## Crystals of space group F-43m that contain palladium: density and lattice parameter a

This table covers 9 crystals of space group F-43m that contain palladium. It shows density and lattice parameter a. Each value is a SevenNet-l3i5 result from SevenNet 0.13.0.

```
crystal,density (g/cm³),a (Å)
CuPdPtSn,12.560,6.3483
CoNi2Pd,9.695,5.7862
GaNiCuPd,9.467,5.9378
ZrNi4Pd,9.156,6.7947
LaCdCuPd,8.250,6.9740
Li2PdSb,6.170,6.3872
Li2InPd,5.904,6.4191
Li2GaPd,5.521,6.1144
Li2AlPd,4.282,6.1134
```

Compare density with lattice parameter a. No clear pattern emerges in this table. In the series Li2AlPd 6.1134 Å, Li2GaPd 6.1144 Å, Li2InPd 6.4191 Å, only one element is replaced, down the same group. The lattice parameter a grows step by step.